Calculations with PET-OMAD-S, run in UPET, supplied the mean nearest-neighbour distance and density of the 9 crystals of space group Pnma that contain phosphorus collected in the table below. The mean atomic mass listed in the table is not a result of the calculations. It follows directly from the chemical formula.

```
crystal  mean nearest-neighbour distance (Å)  mean atomic mass (u)  density (g/cm³)
WP                                    2.4563                   107           12.475
CoWP                                  2.2349                    91           12.749
Ta2P3                                 2.5008                    91            9.727
MoP                                   2.4388                    63            7.437
FeMoP                                 2.2705                    61            8.584
CrP                                   2.2822                    41            5.879
LiCdPO4                               1.7280                    31            4.393
AlSiP3                                2.2611                    30            2.812
Li3PO4                                1.6923                    14            2.442
```

The density spans a range from 2.442 g/cm³ for Li3PO4 up to 12.749 g/cm³ for CoWP. Broadly speaking, a higher density goes hand in hand with a higher mean atomic mass in this table.

Not every crystal follows suit. Although CoWP exceeds WP in density, with 12.749 g/cm³ against 12.475 g/cm³, its mean atomic mass of 91 u is lower than that of WP, which is 107 u. Going down the group for one element while the rest stays fixed pushes the density upwards without interruption: CrP 5.879 g/cm³, MoP 7.437 g/cm³, WP 12.475 g/cm³.